**Computed effective hole mass, effective electron mass and minimum direct gap for crystals of three elements**

The following table gives calculated effective hole mass, effective electron mass and minimum direct gap for 14 crystals of three elements. The calculations used PBEsol+D3(BJ) and were carried out in GPAW. The structures used here were first relaxed with PBE+D3(BJ). The tabulated values were then calculated on those fixed structures. The mean atomic mass follows from the formula, so it does not depend on the method used.

| crystal | structure | hole mass (mₑ) | electron mass (mₑ) | minimum direct gap (eV) | mean atomic mass (u) |
|---|---|---|---|---|---|
| Au2IBr | I4_1md | 1.02 | 0.501 | 2.2 | 150 |
| MgHgI4 | P2_1/m | 0.68 | 0.294 | 1.6 | 122 |
| CaB2I8 | P-3m1 | 2.60 | 0.392 | 1.4 | 98 |
| In3Se2S | Cm | 0.12 | 0.076 | 0.3 | 89 |
| CdHg3Cl8 | P-42m | 0.88 | 0.326 | 1.7 | 83 |
| Rb5PBr2 | P4/mmm | 1.94 | 0.237 | 0.6 | 77 |
| Sn4Se3S5 | P3m1 | 0.51 | 0.308 | 0.9 | 73 |
| Ga4Se3S | Pm | 0.23 | 0.124 | 0.9 | 68 |
| Ga3Se2S | Cm | 0.25 | 0.133 | 0.9 | 67 |
| Sn4SeS7 | P3m1 | 0.56 | 0.328 | 1.0 | 65 |
| Ga3InS4 | P3m1 | 0.34 | 0.169 | 1.1 | 57 |
| Li4I3Cl | P3m1 | 1.08 | 0.378 | 4.2 | 55 |
| ZnSnO2 | P4/nmm | 0.64 | 0.375 | 1.4 | 54 |
| MgCdCl4 | C2/m | 1.44 | 0.434 | 3.9 | 46 |

Sorting by effective electron mass and by minimum direct gap gives broadly similar orders, since crystals with a larger effective electron mass tend to have a larger minimum direct gap. A counterexample: Sn4Se3S5 (effective electron mass 0.308 mₑ, minimum direct gap 0.9 eV) and Ga3InS4 (effective electron mass 0.169 mₑ, minimum direct gap 1.1 eV). The effective electron mass of Sn4Se3S5 is larger, yet its minimum direct gap is smaller. With almost equal effective electron mass, 0.378 mₑ for Li4I3Cl and 0.375 mₑ for ZnSnO2, the two crystals still differ clearly in minimum direct gap, at 4.2 eV and 1.4 eV. Of the crystals listed, Au2IBr has the largest effective electron mass (0.501 mₑ) and In3Se2S has the smallest effective electron mass (0.076 mₑ).